Results for point defects in crystals that contain aluminium: distance to the site's neighbours and change in volume per atom

Using VASP with PBE, we computed the distance to the site's neighbours and change in volume per atom of 17 point defects in crystals that contain aluminium. The table gives the values.

```
crystal,crystal structure,defect,mean distance to neighbours (Å),change in volume (%)
ZnAlGaO4,R3m,6.25% N,1.83,0.697
AlBN2,R3m,"O-doped, cell of 32 atoms",2.08,7.692
ScAl3N4,Pmm2,"Sn-doped, cell of 32 atoms",2.09,2.547
AlInO3,R32,"W-doped, cell of 40 atoms",2.13,-0.406
GaAlP2,R3m,"Ni-doped, cell of 28 atoms",2.26,-1.328
Al2Ga4P3N3,P3m1,"Ge-doped, cell of 36 atoms",2.35,0.328
AlCo2Si2,P-3m1,"Fe-doped, cell of 30 atoms",2.37,-0.231
Al2PN,R3m,14.3% Ge,2.37,-0.371
Al6Sb4AsP,C222,"Si-doped, cell of 24 atoms",2.45,-2.208
Ga3AlAs4,Pm,16.7% Zn,2.46,-0.450
Al5As4P,R3m,"Zn-doped, cell of 30 atoms",2.47,-0.095
Al2GaAs2P,Pm,"Ge-doped, cell of 24 atoms",2.47,1.468
Al3Ga2As3P2,Cm,12.5% S,2.48,0.362
YAlInN3,P3m1,"Si-doped, cell of 24 atoms",2.63,10.631
Al2Ni3Ag3,Pmm2,12.5% Cd,2.75,1.444
TiAl,WC type,"Si-doped, cell of 36 atoms",2.84,-0.594
HfAl3,I4/mmm,"In-doped, cell of 36 atoms",2.97,1.229
```

Of the crystals in the table, Si-doped YAlInN3 had the largest change in volume per atom (10.631 %) and Si-doped Al6Sb4AsP the smallest change in volume per atom (-2.208 %). We found no clear connection between the distance to the site's neighbours and the change in volume per atom of these crystals.